## Computed band gap, electron affinity and ionisation energy for films with (110) faces

For 7 films with (110) faces, the band gap, electron affinity and ionisation energy were obtained from PBE+D3(BJ) calculations in Quantum ESPRESSO and are collected in the following table. The atomic positions and cell parameters had been optimized with PBEsol before these calculations were performed.

| crystal | crystal structure | film | band gap (eV) | electron affinity (eV) | ionisation energy (eV) |
|---|---|---|---|---|---|
| RbH(110) | rock salt | 8.4 Å | 2.2 | 0.9 | 3.2 |
| RbCl(110) | CsCl type | 8.2 Å | 4.2 | 1.2 | 5.4 |
| CsI(110) | rock salt | 5.4 Å | 3.8 | 1.5 | 5.4 |
| BaS(110) | rock salt | 11.2 Å | 1.6 | 2.1 | 3.7 |
| AlCuTe2(110) | I-42d | 8.5 Å | 0.8 | 4.1 | 5.0 |
| CdSe(110) | zinc blende | 10.7 Å | 1.3 | 4.3 | 5.6 |
| BAs(110) | zinc blende | 6.8 Å | 0.4 | 4.8 | 5.2 |

A larger electron affinity is generally accompanied by a smaller band gap, although the trend is not strict. Contrary to this tendency, RbCl(110) has a larger electron affinity than RbH(110) (1.2 eV against 0.9 eV), while its band gap is larger (4.2 eV against 2.2 eV). The smallest band gap is obtained for BAs(110), with 0.4 eV, and the largest for RbCl(110), with 4.2 eV.